# Calculated electron affinity, mean nearest-neighbour distance and minimum direct gap of films that contain chlorine

For 11 films that contain chlorine, the electron affinity, mean nearest-neighbour distance and minimum direct gap given here were calculated with LDA, using VASP.

```
crystal           crystal structure                               film  electron affinity (eV)  mean nearest-neighbour distance (Å)  minimum direct gap (eV)
Li5Br2Cl3(11-20)               R-3m                              7.2 Å                   2.031                               2.3671                    4.598
CsCl(110)                 CsCl type                             14.0 Å                   1.119                               3.4110                    4.559
CsRb2Cl3(110)                     –             8 Å, Rb at the surface                   1.681                               3.3319                    4.153
K2BrCl(10-10)                  R-3m                              3.8 Å                   2.317                               2.8897                    3.332
Li3ICl2(100)                 I4/mmm                              7.8 Å                   2.153                               2.4538                    3.110
Cs2ICl(10-10)                  R-3m                             10.1 Å                   1.921                               3.3458                    3.093
InAuCl2(001)                      –             9 Å, Au at the surface                   4.081                               2.4172                    2.835
CsICl2(11-20)                  R-3m                              6.0 Å                   3.940                               2.7572                    2.469
InCl(001)                         –             9 Å, In at the surface                   3.690                               2.7751                    1.698
Si3Cl(0001)                       –  10 Å, H-capped, Cl at the surface                   5.046                               2.1987                    1.076
CaMoS2Cl(100)                 I-4m2                              7.6 Å                   5.055                               2.4056                    0.242
```

A tendency can be seen for the electron affinity to be smaller in those crystals whose mean nearest-neighbour distance is larger. The tendency does not hold for CsICl2(11-20) and Li5Br2Cl3(11-20). With a mean nearest-neighbour distance of 2.7572 Å, CsICl2(11-20) exceeds Li5Br2Cl3(11-20) (2.3671 Å) in this respect, but its electron affinity of 3.940 eV is larger than that of Li5Br2Cl3(11-20), which is 2.031 eV. With almost equal mean nearest-neighbour distance, namely 2.3671 Å for Li5Br2Cl3(11-20) and 2.4056 Å for CaMoS2Cl(100), the two crystals nevertheless show a clear difference in electron affinity: 2.031 eV and 5.055 eV.